## Crystals that contain oxygen: refractive index, bulk modulus and longitudinal speed of sound

The table lists the refractive index, bulk modulus and longitudinal speed of sound of 10 crystals that contain oxygen, calculated with PBE in VASP 6.6.1.

```
crystal             long-wavelength refractive index  bulk modulus (GPa)  longitudinal speed of sound (km/s)
KAuSeO6 (P312)                                 2.260                53.4                                 4.2
ScGa2BiO6 (R3)                                 2.357               134.2                                 5.6
SiO2 (P3_221)                                  1.555                31.4                                 5.9
HfO2 (fluorite)                                2.291               252.1                                 6.1
LiNbO3 (R3c)                                   2.296               104.5                                 6.3
LuAlGa2O6 (R3)                                 2.049               173.6                                 6.4
Hf2GeSnO8 (Immm)                               2.150               195.6                                 6.5
ScInGe2O7 (C2)                                 1.978               134.2                                 6.5
KLiTa2O6 (Cmmm)                                2.318               144.3                                 6.6
Ca2ZrHfO6 (P4/mmm)                             2.129               161.5                                 7.3
```

Comparing the longitudinal speed of sound with the refractive index does not reveal any clear pattern here. Looking at the refractive index column, the highest value belongs to ScGa2BiO6 (2.357) and the lowest to SiO2 (1.555).